Here I collect 9 crystals that contain palladium together with their density, transverse speed of sound and shear modulus. All values come from my own PBEsol calculations in VASP.

| crystal | structure | density (g/cm³) | transverse speed of sound (km/s) | shear modulus (GPa) |
|---|---|---|---|---|
| Rb2PdBr4 | P4/mmm | 3.9 | 1.29 | 6.5 |
| Ba2PdO3 | Immm | 7.0 | 2.61 | 47.6 |
| BePd | CsCl type | 8.7 | 2.86 | 71.8 |
| ZnPd2Bi | Heusler | 11.8 | 0.95 | 10.7 |
| Sc4NiPd3Sb4 | P-43m | 7.2 | 2.79 | 55.7 |
| PdPt2Te6 | R-3 | 9.6 | 1.93 | 36.1 |
| AuPdSn8 | C222 | 8.6 | 1.63 | 22.8 |
| PdPtSn2 | P-3m1 | 11.2 | 1.88 | 39.6 |
| TaPdSi | P-62m | 11.8 | 2.99 | 105.3 |

- Of the crystals in the table, TaPdSi has the highest transverse speed of sound (2.99 km/s) and ZnPd2Bi the lowest (0.95 km/s).
- Where the shear modulus is higher, the transverse speed of sound is mostly higher as well.
- Not every pair fits. For ZnPd2Bi and Rb2PdBr4 the shear modulus is 10.7 GPa and 6.5 GPa, the transverse speed of sound 0.95 km/s and 1.29 km/s, so ZnPd2Bi has the lower transverse speed of sound in spite of its higher shear modulus.